The following table collects the mean nearest-neighbour distance, minimum optical phonon frequency and Debye temperature for 11 crystals that contain indium. Every entry comes from a calculation with WC in SIESTA 5.4.2.

```
crystal      structure  mean nearest-neighbour distance (Å)  min. optical phonon at Γ (cm⁻¹)  elastic Debye temperature (K)
AlIn3P4          P-43m                                2.458                               63                            328
TiIn            P4/mmm                                2.972                              170                            357
BaIn3       Cu3Au type                                3.494                               30                            188
InSb          wurtzite                                2.836                               28                            191
In3Pb             Cmmm                                3.277                               25                             77
YIn2N3           P-3m1                                2.371                              102                            504
In2BrCl           R-3m                                3.168                               46                            122
AlIn2SbAs2        Imm2                                2.568                               51                            253
Al2GaInSe6          R3                                2.564                               73                            286
CuInS2           P-4m2                                2.348                               65                            282
In4Sb3P          P-4m2                                2.744                               34                            210
```

There is a clear tendency here: where the Debye temperature is higher, the minimum optical phonon frequency is usually higher too. Compare InSb and In2BrCl. InSb has the higher Debye temperature, 191 K against 122 K. But its minimum optical phonon frequency, 28 cm⁻¹, is lower than the 46 cm⁻¹ of In2BrCl.